## Distance to the site's neighbours, maximum gap near the Fermi level and change in volume per atom across point defects in crystals that contain sulfur

The table below lists the distance to the site's neighbours, maximum gap near the Fermi level and change in volume per atom of 10 point defects in crystals that contain sulfur, all calculated with PBEsol in VASP.

```
crystal     crystal structure                                                              defect  mean distance to neighbours (Å)  max. gap near the Fermi level (eV)  change in volume (%)
Cd5Se2S3                  R3m                                                            11.1% Cl                             2.77                                0.39                   1.9
ZnCd3Se2S2               P3m1                                          Cl-doped, cell of 32 atoms                             2.74                                0.45                   1.1
CdHgS2                     Cm                                                            12.5% Bi                             2.71                                0.42                   2.6
TiSn3SeS7                  Cm                                          In-doped, cell of 24 atoms                             2.62                                0.27                  -0.5
CaSO4                    Cmcm                                                               25% Y                             2.45                                5.82                   0.8
ZnS                    P6_3mc                                                             12.5% P                             2.36                                0.93                   0.1
MgZnCd2S4                P3m1                                          Fe-doped, cell of 32 atoms                             2.35                                0.86                  -0.3
Mg2SO                  P4/mmm  F-doped, +0.5% biaxial strain in the (001) plane, cell of 32 atoms                             2.32                                2.72                  -0.5
Zn6TeSe3S2                 Pm                                           P-doped, cell of 24 atoms                             2.30                                0.98                  -1.4
Zn2CdS3                  P3m1                                          Al-doped, cell of 24 atoms                             2.28                                1.65                  -0.5
```

The change in volume per atom ranges from -1.4 % for P-doped Zn6TeSe3S2 up to 2.6 % for CdHgS2 with 12.5% Bi. Looking down the columns, crystals with a larger distance to the site's neighbours usually also show a larger change in volume per atom. For In-doped TiSn3SeS7 and ZnS with 12.5% P, the distance to the site's neighbours is 2.62 Å and 2.36 Å, and the change in volume per atom is -0.5 % and 0.1 %. Here the crystal with the larger distance to the site's neighbours has the smaller change in volume per atom, against the tendency. Splitting the table helps here: 5 crystals contain cadmium, with a mean change in volume per atom of 1.0 %, while the others average -0.3 %.